Calculations with optB88-vdW in CP2K 2026.2 give the band gap and ionisation energy for each of the 11 single layers in the table.

```
crystal,band gap (eV),ionisation energy (eV)
Bi2Sb4Se9,0.690,5.78
WMoBr4O4,0.716,6.93
ZrHfSe2S2,0.760,6.06
PbBi2Te4,1.086,5.67
Ti2CO2,1.147,7.12
W3Se4S2,1.632,5.34
PbS,1.807,4.62
Bi4BrCl3O4,2.544,7.91
Nb2O5,2.725,9.62
HfGeO3,3.267,5.84
HfSnO3,3.704,5.62
```

Of the crystals in the table, HfSnO3 has the largest band gap (3.704 eV) and Bi2Sb4Se9 has the smallest band gap (0.690 eV). No clear connection between the band gap and the ionisation energy can be read from this table. If we take only the 6 crystals that contain oxygen, the mean band gap is 2.351 eV. The crystals outside this group give a mean of 1.195 eV.